Point defects in crystals that contain hafnium: calculated maximum atomic spin moment and gap between filled and empty levels

The maximum atomic spin moment and gap between filled and empty levels given here for 11 point defects in crystals that contain hafnium are results of WC calculations run in SIESTA. The geometries used here come from an earlier relaxation with PBEsol.

| crystal | crystal structure | defect | max. spin moment of an atom (μB) | gap between filled and empty levels (eV) |
|---|---|---|---|---|
| ZrHfSi2O8 | I-4m2 | Si vacancy (site 1 of 2), cell of 35 atoms | 0.81 | 0.00 |
| Ba2HfTiO6 | Pmm2 | 16.7% N | 0.64 | 0.00 |
| HfTi2VO8 | P2/m | Li interstitial, cell of 25 atoms | 1.34 | 0.00 |
| HfO2 | P4_2/nmc | Cu-doped, cell of 24 atoms | 0.94 | 0.35 |
| HfTi3O8 | C222 | Ti vacancy (site 1 of 2), cell of 35 atoms | 0.86 | 0.00 |
| Hf3Si3N8 | R3 | Si vacancy, cell of 27 atoms | 0.49 | 0.35 |
| HfSi3O8 | C2/m | 12.5% N | 0.63 | 0.49 |
| ZrHf3O8 | Amm2 | Hf vacancy (site 1 of 2), cell of 23 atoms | 0.66 | 0.15 |
| ZrHfTi2O8 | C222 | Ti vacancy, cell of 35 atoms | 0.90 | 0.90 |
| Zr3HfO8 | Amm2 | Zr vacancy (site 1 of 2), cell of 23 atoms | 0.70 | 0.15 |
| Hf2TiVO8 | Pm | F-doped, cell of 24 atoms | 1.50 | 0.10 |

Within this table, the gap between filled and empty levels cannot be read from the maximum atomic spin moment.